Films with (10-10) faces that contain nitrogen: surface energy and mean nearest-neighbour distance

For 13 films with (10-10) faces that contain nitrogen I have put together the surface energy and mean nearest-neighbour distance below. None of these numbers are measured. They come from PET-MAD-S 1.6 calculations run in UPET 0.3.1.

| crystal | crystal structure | film | surface energy (J/m²) | mean nearest-neighbour distance (Å) |
|---|---|---|---|---|
| Zr2HfCN2(10-10) | P-3m1 | 8.4 Å | 2.89 | 2.156 |
| TaMoN2(10-10) | P-3m1 | 7.5 Å | 2.13 | 2.113 |
| ZrHf5N6(10-10) | P-62m | 4.7 Å | 2.82 | 2.110 |
| VMoN2(10-10) | P-3m1 | 9.6 Å | 2.15 | 2.036 |
| HfTi2N3(10-10) | P-3m1 | 8.0 Å | 2.84 | 2.033 |
| Sc2VN3(10-10) | P-3m1 | 8.0 Å | 2.69 | 2.030 |
| Li3N(10-10) | P6/mmm | 12.5 Å | 0.55 | 2.007 |
| AlGa3In2N6(10-10) | P31m | 14.8 Å | 1.61 | 1.934 |
| ScAlN2(10-10) | R-3m | 4.4 Å | 2.99 | 1.932 |
| Ga2InN3(10-10) | P-3m1 | 5.3 Å | 2.06 | 1.901 |
| Al5InN6(10-10) | P31m | 9.6 Å | 2.35 | 1.859 |
| Nb2N3(10-10) | P-3m1 | 7.8 Å | 2.46 | 1.808 |
| AlN(10-10) | wurtzite | 5.4 Å | 2.21 | 1.788 |

Of the crystals in the table, ScAlN2(10-10) has the highest surface energy (2.99 J/m²) and Li3N(10-10) the lowest surface energy (0.55 J/m²). Knowing the surface energy of a crystal here tells you little about its mean nearest-neighbour distance. Averaged over the 3 crystals that contain hafnium, the surface energy is 2.85 J/m². For the remaining crystals the mean is 2.12 J/m².